For 7 point defects in crystals that contain nitrogen, defect formation energy, maximum shift of a host atom and outward shift of the neighbours were calculated with PET-OMat-S, using UPET. The results are collected below.

| crystal | crystal structure | defect | defect formation energy (eV) | max. shift of a host atom (Å) | mean outward shift of neighbours (Å) |
|---|---|---|---|---|---|
| Zr3TiN2 | Amm2 | N vacancy (next to 2 Ti and 4 Zr), cell of 23 atoms | 4.123 | 0.1 | 0.06 |
| Ta2N | P-31m | N vacancy (site 1 of 2), cell of 26 atoms | 0.133 | 0.0 | -0.01 |
| Si3Ge3N8 | Pm | N vacancy (site 3 of 8), cell of 27 atoms | 3.107 | 0.2 | -0.03 |
| Al2GaInN4 | I-4 | Ga-on-In antisite, cell of 32 atoms | -1.093 | 0.1 | -0.14 |
| BN | – | B vacancy, sheet, cell of 31 atoms | 7.353 | 0.1 | 0.06 |
| Ge3N4 | P6_3/m | Ge vacancy, cell of 41 atoms | 8.837 | 0.3 | 0.00 |
| ZrHf4CN4 | R3m | N vacancy (site 1 of 4), cell of 29 atoms | 3.421 | 0.1 | 0.06 |

Defect formation energy and outward shift of the neighbours mostly change together, with higher defect formation energies going along with larger outward shifts of the neighbours. The trend does not always hold. The Ge vacancy in Ge3N4 has a higher defect formation energy than the N vacancy in Zr3TiN2 (8.837 eV against 4.123 eV), yet its outward shift of the neighbours is smaller: 0.00 Å compared with 0.06 Å. Defect energies are given for neutral defects, with atoms exchanged with the pure elements.